**Computed density of states near the Fermi level and distance to the site's neighbours for point defects in crystals that contain silicon**

Here we compare 14 point defects in crystals that contain silicon by their density of states near the Fermi level and distance to the site's neighbours. Every value comes from a PBEsol calculation in VASP.

| crystal | crystal structure | defect | DOS within 0.4 eV of the Fermi level (states/eV per atom) | mean distance to neighbours (Å) |
|---|---|---|---|---|
| HfNi2Si2 | I4/mmm | Ta-doped, cell of 45 atoms | 0.53 | 2.93 |
| TiSi2 | Fddd | 25% Ga | 0.52 | 2.69 |
| NiSi | P2_13 | 12.5% Au | 0.41 | 2.60 |
| ZrTi2TaSi8 | Pmm2 | 3.12% Sb | 0.38 | 2.71 |
| NiPdPt2Si4 | Pm | 25% Au | 0.30 | 2.70 |
| NiSi2 | fluorite | Ge-doped, cell of 24 atoms | 0.29 | 2.38 |
| TaSiAs | P4/nmm | Ga-doped, +1% biaxial strain in the (001) plane, cell of 24 atoms | 0.25 | 2.59 |
| WMoSi2Ge2 | P4mm | V-doped, cell of 24 atoms | 0.23 | 2.63 |
| CoNi3Si8 | Cmmm | 12.5% Ge | 0.22 | 2.56 |
| Pt2MoSi3 | Pmc2_1 | 25% Pd | 0.21 | 2.45 |
| Si3Ge2SnC2 | R3m | 25% P | 0.19 | 2.29 |
| Si5Pb | P3m1 | Sb-doped, cell of 24 atoms | 0.19 | 2.57 |
| Si5GeSn2 | R3m | Al-doped, cell of 32 atoms | 0.14 | 2.46 |
| Si2GeC | Pmn2_1 | 6.25% In | 0.09 | 2.24 |

Where the density of states near the Fermi level is higher, the distance to the site's neighbours tends to be larger too. Compare Ge-doped NiSi2 with Sb-doped Si5Pb. The density of states near the Fermi level is higher for Ge-doped NiSi2, 0.29 states/eV per atom against 0.19 states/eV per atom, and still the distance to the site's neighbours of Ge-doped NiSi2 is smaller: 2.38 Å against 2.57 Å. The highest density of states near the Fermi level belongs to Ta-doped HfNi2Si2 (0.53 states/eV per atom) and the lowest to Si2GeC with 6.25% In (0.09 states/eV per atom). On average, the density of states near the Fermi level comes to 0.16 states/eV per atom for the 4 crystals that contain germanium and to 0.33 states/eV per atom for the rest.